The following mean nearest-neighbour distance and surface energy of 9 films with (010) faces that contain carbon were calculated with UPET at the PET-OMat-S level.

```
crystal,crystal structure,film,mean nearest-neighbour distance (Å),surface energy (J/m²)
Si2GeSnC2(010),Cm,5.2 Å,1.987,1.27
Ta3CN2(010),Amm2,4.6 Å,2.014,2.73
Ti5CN4(010),Immm,6.4 Å,2.081,1.17
HfTi2CN2(010),Immm,8.9 Å,2.132,1.12
Nb2WCN2(010),Amm2,8.9 Å,2.160,2.77
TaNbC2(010),C2/m,14.2 Å,2.193,2.80
Si3Ge3SnC(010),Cm,5.7 Å,2.204,0.79
ZrHf3CN(010),Amm2,15.1 Å,2.234,1.72
Ta2SeC(010),Imm2,4.8 Å,2.276,1.81
```

The mean nearest-neighbour distance of Ta2SeC(010), 2.276 Å, is the largest mean nearest-neighbour distance listed, while that of Si2GeSnC2(010), 1.987 Å, is the smallest mean nearest-neighbour distance. No clear link between surface energy and mean nearest-neighbour distance appears among these crystals.